# Table of density of states near the Fermi level, band gap and volume per atom: crystals of space group C2/m that contain oxygen

For 7 crystals of space group C2/m that contain oxygen, the density of states near the Fermi level, band gap and volume per atom were calculated with PBE using VASP 6.6.1, and the table gives the results. The mean atomic mass is not a calculated result but follows from the formula.

| crystal | DOS within 0.2 eV of the Fermi level (states/eV per atom) | band gap (eV) | mean atomic mass (u) | volume per atom (Å³) |
|---|---|---|---|---|
| Zn2BeHg2O5 | 0.16 | 0.0 | 62 | 13.01 |
| FeO | 0.60 | 0.0 | 36 | 10.13 |
| AlCo2CuO4 | 0.34 | 0.0 | 34 | 10.28 |
| Al2FeRuO6 | 0.58 | 0.0 | 31 | 12.11 |
| LuNiAg2O4 | 0.21 | 0.0 | 64 | 13.65 |
| FeRuBi2O6 | 0.55 | 0.0 | 67 | 12.81 |
| Ba2PbBiO6 | 0.11 | 0.0 | 79 | 16.72 |

Ba2PbBiO6 has the largest volume per atom, 16.72 Å³, while FeO has the smallest, 10.13 Å³. Where the density of states near the Fermi level is higher, the volume per atom is usually smaller. Compare Al2FeRuO6 with AlCo2CuO4: the density of states near the Fermi level is 0.58 states/eV per atom against 0.34 states/eV per atom, while the volume per atom is 12.11 Å³ against 10.28 Å³, so Al2FeRuO6 has the larger volume per atom despite the higher density of states near the Fermi level.

PBE typically overestimates volumes slightly. The densities are therefore slightly too low.